# Density of states near the Fermi level and substitution energy for a set of point defects in crystals that contain sodium

Listed below are 9 point defects in crystals that contain sodium with their density of states near the Fermi level and substitution energy. The values were calculated in Quantum ESPRESSO at the PBEsol level.

```
crystal	crystal structure	defect	DOS within 0.4 eV of the Fermi level (states/eV per atom)	substitution energy (eV)
Ba3NaN	P6_3/mmc	C-doped, cell of 30 atoms	0.76	2.832
Na2Mn2AsP	P4mm	Sb-doped, cell of 24 atoms	0.60	1.346
NaFeAs	P4/nmm	Co-doped, cell of 24 atoms	0.52	-0.338
Na2Ti2Sb2O	I4/mmm	Li-doped, cell of 35 atoms	0.49	-0.210
Na3In2Ag	Fd-3m	Zn-doped, cell of 24 atoms	0.35	0.250
NaCu2	cubic Laves	Zn-doped, cell of 24 atoms	0.29	-0.370
NaIn2TlC2	P-6m2	Zn-doped, cell of 24 atoms	0.28	0.967
Na2CdPb	F-43m	Ga-doped, cell of 32 atoms	0.26	0.513
NaAlSi	P4/nmm	Zn-doped, +0.75% biaxial strain in the (001) plane, cell of 24 atoms	0.19	0.276
```

The highest density of states near the Fermi level in the table, 0.76 states/eV per atom, was found for C-doped Ba3NaN. The lowest, 0.19 states/eV per atom, was found for Zn-doped NaAlSi. The densities of states near the Fermi level did not follow the substitution energies in any clear way.